Cohesive energies across crystals of three elements

The numbers in this table are calculated, not measured: cohesive energies for 19 crystals of three elements, from RPA@HF runs in VASP 6.6.1. All geometries had been relaxed with HSE06 before this step. Mean atomic mass is worked out from the formula, not computed in the runs.

```
crystal,structure,cohesive energy (eV/atom),mean atomic mass (u)
CaCu2Se2,P-3m1,3.434,65.02
BePbN2,I-42d,3.628,61.06
HgCN2,R-3m,3.381,60.15
GaAgO2,R-3m,3.757,52.40
MgCdS2,P3m1,3.181,50.21
ZnGeP2,P-4m2,2.942,49.99
AlAgS2,P3m1,3.625,49.74
GaCuS2,R-3m,3.226,49.35
CaCu2S2,P-3m1,3.697,46.26
SrCaO2,P4/mmm,4.986,39.92
CdCN2,R-3m,4.080,38.11
B2AsP,Cm,4.565,31.88
GeSiC2,P-4m2,5.559,31.18
AlCuO2,R-3m,5.045,30.63
BeGeN2,I-42d,4.708,27.41
ZnCN2,R-3m,4.271,26.35
Si6GeC5,P31m,5.501,25.10
LiBS2,I-42d,4.070,20.47
PNO,I2_12_12_1,4.483,20.33
```

On the whole, crystals with a higher mean atomic mass have a lower cohesive energy, though not every pair follows this. Not every pair follows it. For SrCaO2 the mean atomic mass is 39.92 u and for LiBS2 it is 20.47 u, but the cohesive energy of SrCaO2 (4.986 eV/atom) is higher than that of LiBS2 (4.070 eV/atom). If we group the 5 crystals that contain sulfur on their own, their cohesive energy averages 3.560 eV/atom. The others average 4.310 eV/atom. The cohesive energy drops steadily down the group: ZnCN2 4.271 eV/atom, CdCN2 4.080 eV/atom, HgCN2 3.381 eV/atom. Of all crystals in the table, GeSiC2 has the highest cohesive energy (5.559 eV/atom) and ZnGeP2 the lowest cohesive energy (2.942 eV/atom).